Substitution energy, distance to the site's neighbours, change in volume per atom and density of states near the Fermi level of point defects in crystals that contain titanium from calculation

The table below lists 7 point defects in crystals that contain titanium together with their substitution energy, distance to the site's neighbours, change in volume per atom and density of states near the Fermi level, all of which were calculated with PBE in the unnamed code.

| crystal | crystal structure | defect | substitution energy (eV) | mean distance to neighbours (Å) | change in volume (%) | DOS within 0.4 eV of the Fermi level (states/eV per atom) |
|---|---|---|---|---|---|---|
| Y3Ti3Al2C2 | P4mm | In-doped, cell of 30 atoms | −0.183 | 3.1953 | 0.5 | 0.678 |
| Ti3Co2NiSi3 | Amm2 | Hf-doped, cell of 36 atoms | 0.119 | 2.8662 | 1.0 | 0.755 |
| TiTaAl4 | Amm2 | Nb-doped, cell of 36 atoms | −0.353 | 2.8564 | 0.0 | 0.442 |
| Ti3VSi2Ge2 | Pmmm | In-doped, cell of 32 atoms | 1.309 | 2.8398 | 1.2 | 0.705 |
| TiAl3 | I4/mmm | Ta-doped, cell of 32 atoms | 0.613 | 2.8346 | 0.1 | 0.363 |
| Ti4Mo4C5 | Cm | Mg-doped, cell of 26 atoms | 1.785 | 2.2862 | 0.8 | 0.535 |
| Ti3Al2Mo3C4 | P3m1 | W-doped, cell of 48 atoms | 0.208 | 2.1088 | 0.0 | 0.424 |

The density of states near the Fermi level ranges from 0.363 states/eV per atom for Ta-doped TiAl3 up to 0.755 states/eV per atom for Hf-doped Ti3Co2NiSi3, so these two crystals mark the lowest and the highest density of states near the Fermi level in the table. A general trend links the two properties, in that a higher density of states near the Fermi level usually comes with a larger change in volume per atom. Nb-doped TiTaAl4 and Ta-doped TiAl3 run against this tendency. Nb-doped TiTaAl4 has the higher density of states near the Fermi level (0.442 states/eV per atom against 0.363 states/eV per atom), while its change in volume per atom of 0.0 % is smaller than the 0.1 % of Ta-doped TiAl3. Among the crystals in the table, 4 contain aluminium. Their mean density of states near the Fermi level is 0.477 states/eV per atom, whereas the mean for the others is 0.665 states/eV per atom. The defect energies refer to neutral defects, with atoms exchanged with the pure elements.